For 10 crystals of three elements, the mean nearest-neighbour distance and density were calculated with SevenNet-0 using SevenNet 0.13.0, and the results are collected in the table. No calculation was needed for the mean atomic mass, which followed from the formula.

| crystal | mean nearest-neighbour distance (Å) | density (g/cm³) | mean atomic mass (u) |
|---|---|---|---|
| Si3SnO8 (Fmm2) | 1.64 | 2.255 | 27.58 |
| Li8VO6 (R-3) | 1.94 | 2.648 | 13.50 |
| Ca3SnS (Pm-3m) | 2.87 | 3.031 | 54.20 |
| Li6SbAs (R-3m) | 2.65 | 3.128 | 29.79 |
| MgCuO2 (R-3m) | 2.12 | 5.128 | 29.96 |
| Ba4SrO5 (I4/mmm) | 2.68 | 5.602 | 71.69 |
| TlPbBr3 (Pnma) | 3.15 | 6.033 | 130.26 |
| LiLa3In4 (I4mm) | 3.20 | 6.293 | 110.37 |
| BaAg2O2 (I4_1/amd) | 2.21 | 6.563 | 77.01 |
| Au4PbBi (F-43m) | 3.03 | 14.979 | 200.68 |

The mean atomic mass and the mean nearest-neighbour distance mostly rose together: crystals with a higher mean atomic mass generally showed a larger mean nearest-neighbour distance. Comparing BaAg2O2 with Ca3SnS went against the tendency: the mean atomic mass of BaAg2O2 was higher (77.01 u against 54.20 u), yet its mean nearest-neighbour distance was smaller (2.21 Å against 2.87 Å). The largest mean nearest-neighbour distance in the table was found for LiLa3In4 (3.20 Å), the smallest mean nearest-neighbour distance for Si3SnO8 (1.64 Å).